### The Debye temperature, elastic constant C44 and bulk modulus of crystals that contain cadmium from calculation

Collected below are the Debye temperature, elastic constant C44 and bulk modulus of 15 crystals that contain cadmium, obtained from HSE06 calculations carried out with the unnamed code.

```
crystal	structure	elastic Debye temperature (K)	C44 (GPa)	bulk modulus (GPa)
Y3CdN	Pm-3m	397.98	72.6	87
CdRe3Ge2	P6/mmm	342.99	59.5	204
CdWN2	P6_3/mmc	429.58	49.5	246
CdS	rock salt	307.79	37.0	81
CdCuAgSiS4	I-4	286.24	31.5	67
ZrCdN2	P3m1	427.33	30.1	178
Mg2Cd3S5	I-4m2	264.79	28.9	59
CdGeSe2	P4/mmm	284.17	27.8	66
MgCdSe2	P-4m2	216.10	24.2	49
Mg2Cd3Se5	I-4m2	209.89	24.2	50
LiCdAgSiS4	I-4	282.01	23.9	51
Al2CdTe4	P-42m	194.82	20.2	33
CdPbSe2	P4/mmm	215.36	20.0	56
MgCdTe2	P-4m2	177.19	19.4	38
Cd2SeO	P-4m2	201.89	18.4	70
```

Of the crystals listed, CdWN2 has the highest Debye temperature, at 429.58 K, and MgCdTe2 the lowest, at 177.19 K. Crystals with a higher elastic constant C44 tend to have a higher Debye temperature as well. A comparison of Y3CdN with CdWN2 runs the other way. With 72.6 GPa against 49.5 GPa, the elastic constant C44 of Y3CdN is higher, while its Debye temperature, 397.98 K against 429.58 K, is lower. A mean Debye temperature of 418.30 K holds for the 3 crystals that contain nitrogen, and one of 248.60 K for all other entries.